The table below lists the transverse speed of sound, longitudinal speed of sound, bulk modulus and volume per atom of 16 crystals that contain phosphorus, all calculated with MACE-MPA-0 in MACE.

| crystal | transverse speed of sound (km/s) | longitudinal speed of sound (km/s) | bulk modulus (GPa) | volume per atom (Å³) |
|---|---|---|---|---|
| In2PCl (Pmn2_1) | 2.0 | 3.705 | 40.50 | 25.7 |
| CsTi2P2 (I4/mmm) | 2.2 | 3.865 | 32.48 | 26.0 |
| In5Sb2P3 (Cm) | 2.1 | 4.017 | 52.95 | 30.0 |
| BaPd2P2 (I4/mmm) | 2.2 | 4.493 | 97.71 | 19.3 |
| InBAsP (Pm) | 2.1 | 4.521 | 70.77 | 19.5 |
| KScPBr (R3m) | 2.5 | 4.568 | 36.78 | 27.5 |
| Ta2NbP3 (Pmc2_1) | 2.3 | 4.731 | 145.79 | 16.0 |
| AlGa3Sb2P2 (Amm2) | 2.7 | 4.855 | 63.02 | 24.9 |
| AlIn4AsP4 (Imm2) | 2.6 | 4.999 | 69.83 | 25.9 |
| Mn3Fe3SbP2 (P-6) | 2.6 | 5.024 | 125.82 | 12.5 |
| Al2Ga4As5P (P3m1) | 2.8 | 5.295 | 76.45 | 23.2 |
| AlGa3P2N2 (Cmm2) | 3.0 | 5.760 | 89.48 | 15.7 |
| Al3SbP2 (P3m1) | 3.3 | 6.268 | 78.18 | 23.2 |
| Al6As3PN2 (P31m) | 3.2 | 6.362 | 95.06 | 17.6 |
| TaNb3P4 (Imm2) | 3.8 | 6.638 | 193.97 | 15.5 |
| Al4GaP5 (Imm2) | 4.0 | 7.521 | 92.46 | 20.7 |

At the top end for volume per atom is In5Sb2P3 with 30.0 Å³. At the bottom is Mn3Fe3SbP2 with 12.5 Å³. As a rule, a larger volume per atom goes along with a lower bulk modulus in this table, though it doesn't hold for every pair. It doesn't hold for BaPd2P2 and AlGa3P2N2. With 19.3 Å³ against 15.7 Å³, BaPd2P2 has the larger volume per atom of the two, yet its bulk modulus (97.71 GPa) is higher than that of AlGa3P2N2 (89.48 GPa). For the 4 crystals that contain indium, the mean volume per atom is 25.3 Å³. For all the others it is 20.2 Å³. AlGa3P2N2 and TaNb3P4 have nearly the same volume per atom (15.7 Å³ and 15.5 Å³), but clearly different values of bulk modulus: 89.48 GPa and 193.97 GPa.